The density and volume per atom of 11 crystals with the bcc structure are listed in the table below. All values were calculated at the r2SCAN level with VASP.

| crystal | density (g/cm³) | volume per atom (Å³) |
|---|---|---|
| B | 3.0 | 6.03 |
| Zn | 7.5 | 14.46 |
| Os | 21.7 | 14.54 |
| Pt | 20.9 | 15.51 |
| Ti | 4.6 | 17.28 |
| Ag | 10.3 | 17.45 |
| Sc | 3.0 | 25.25 |
| Sb | 7.5 | 27.12 |
| Lu | 9.8 | 29.69 |
| Gd | 7.8 | 33.57 |
| I | 5.9 | 35.86 |

The volume per atom does not vary in any systematic way with the density for these crystals. In g/cm³, the density equals the mean atomic mass, expressed in u, over the volume per atom, expressed in Å³, times 1.6605.